# Table of effective electron mass and density for crystals of three elements

The table lists 8 crystals of three elements with their effective electron mass and density. All values were calculated with PBEsol in VASP 6.6.1.

```json
[
  {"crystal": "MgSc2Se4", "structure": "spinel", "electron mass (mₑ)": 0.43, "density (g/cm³)": 4.2},
  {"crystal": "NbCuO3", "structure": "R3c", "electron mass (mₑ)": 0.68, "density (g/cm³)": 6.2},
  {"crystal": "Cd5HgTe6", "structure": "Cm", "electron mass (mₑ)": 0.03, "density (g/cm³)": 6.2},
  {"crystal": "Mg3SeS2", "structure": "Cm", "electron mass (mₑ)": 0.23, "density (g/cm³)": 2.5},
  {"crystal": "BiAsO4", "structure": "I4_1/a", "electron mass (mₑ)": 0.58, "density (g/cm³)": 7.6},
  {"crystal": "Na7LiO8", "structure": "C2/m", "electron mass (mₑ)": 0.81, "density (g/cm³)": 2.6},
  {"crystal": "Sc3In2N5", "structure": "R3m", "electron mass (mₑ)": 0.23, "density (g/cm³)": 4.9},
  {"crystal": "BaCdF4", "structure": "P4/mmm", "electron mass (mₑ)": 0.49, "density (g/cm³)": 5.6}
]
```

The density ranges from 2.5 g/cm³ for Mg3SeS2 to 7.6 g/cm³ for BiAsO4. No clear pattern connects the effective electron mass with the density in this table.